# Computed volume per atom and formation energy: crystals that contain gold

For 7 crystals that contain gold, volume per atom and formation energy were calculated with AM05, using SIESTA. Calculations of this kind leave open whether all these crystals can be made. Some exist only on paper.

```
crystal,structure,volume per atom (Å³),formation energy (eV/atom)
NiAu,R-3m,13.9,0.252
Ga2Au2C3,R3m,14.0,1.146
InCu2Au,P-3m1,15.8,0.171
Ag2AuPd,P-6m2,16.3,-0.035
CuAg2AuPd2Sn2,Pm,16.7,-0.194
InAg9AuBi,P3m1,18.3,-0.003
Cd2AuPtPb2,F222,22.3,-0.085
```

Crystals with a larger volume per atom mostly have a lower formation energy. An exception: Ga2Au2C3 has a larger volume per atom than NiAu (14.0 Å³ against 13.9 Å³), while its formation energy is higher (1.146 eV/atom against 0.252 eV/atom). The volume per atom barely separates NiAu from Ga2Au2C3 (13.9 Å³, 14.0 Å³). The formation energy does: 0.252 eV/atom for NiAu, 1.146 eV/atom for Ga2Au2C3. Cd2AuPtPb2 has the largest volume per atom in the table, 22.3 Å³, and NiAu the smallest, 13.9 Å³.